### Computed formation energy, lattice parameter a and bulk modulus for a set of crystals of space group Pmm2

Here the calculated formation energy, lattice parameter a and bulk modulus are shown for 10 crystals of space group Pmm2. The values come from PBE+D3(BJ) calculations carried out in CP2K 2026.2. The mean atomic mass is taken from the formula of each crystal and does not come from the calculations. Calculations of this kind do not show whether all of these crystals can be made, and some of them exist only on paper.

\begin{tabular}{lrrrr}
\hline
crystal & formation energy (eV/atom) & a (Å) & mean atomic mass (u) & bulk modulus (GPa) \\
\hline
Al4BiSb3 & -0.04 & 4.392 & 85.27 & 52 \\
CdSnTeSe & -0.39 & 4.355 & 109.42 & 37 \\
AlInBiAs & -0.05 & 4.355 & 106.43 & 49 \\
AlInSbAs & -0.16 & 4.308 & 84.62 & 54 \\
Cd3HgSe2S2 & -0.50 & 4.257 & 94.99 & 54 \\
GaInSbP & -0.12 & 4.208 & 84.32 & 57 \\
AlGaSbAs & -0.21 & 4.194 & 73.35 & 60 \\
Al4SbAs3 & -0.32 & 4.096 & 56.81 & 67 \\
AlInAsP & -0.34 & 4.069 & 61.92 & 69 \\
GaInSbN & 0.08 & 3.279 & 80.08 & 68 \\
\hline
\end{tabular}

At 69 GPa, the bulk modulus of AlInAsP is the highest in this set, while CdSnTeSe has the lowest bulk modulus, 37 GPa. The bulk modulus mostly runs against the lattice parameter a, so that a larger lattice parameter a tends to come with a lower bulk modulus.

CdSnTeSe and Al4BiSb3 are one counterexample. The lattice parameter a of Al4BiSb3 (4.392 Å) is larger than that of CdSnTeSe (4.355 Å), but the bulk modulus of Al4BiSb3 (52 GPa) is higher than that of CdSnTeSe (37 GPa). The crystals Al4BiSb3 and CdSnTeSe have nearly the same lattice parameter a, 4.392 Å and 4.355 Å, but clearly different values of the bulk modulus, 52 GPa and 37 GPa.